Calculations with r2SCAN in VASP 6.6.1 were carried out for 10 crystals of space group P-43m, and the resulting band gap, mean nearest-neighbour distance and density are tabulated below.

| crystal | band gap (eV) | mean nearest-neighbour distance (Å) | density (g/cm³) |
|---|---|---|---|
| In4Sb3N | 0.00 | 2.48 | 5.954 |
| V4Fe4Bi3Sb | 0.59 | 2.52 | 9.710 |
| Al4SbP3 | 0.87 | 2.43 | 2.975 |
| Sn7C | 0.00 | 2.51 | 5.886 |
| Mg3Zn3P4 | 1.17 | 2.49 | 3.366 |
| Pt4Si3Ge5 | 0.00 | 2.55 | 9.804 |
| Au4NF | 0.00 | 2.02 | 12.128 |
| Al3GaP4 | 1.95 | 2.37 | 2.788 |
| NbCu3Se4 | 1.53 | 2.45 | 5.468 |
| Cu4SnN4 | 0.00 | 2.03 | 6.646 |

The mean band gap is 1.33 eV for the 3 crystals that contain phosphorus and 0.30 eV for all others in the table. A tendency is seen for the band gap to be smaller in crystals whose density is higher. An exception is V4Fe4Bi3Sb: its density is higher than that of Sn7C (9.710 g/cm³ against 5.886 g/cm³), yet its band gap is larger (0.59 eV against 0.00 eV).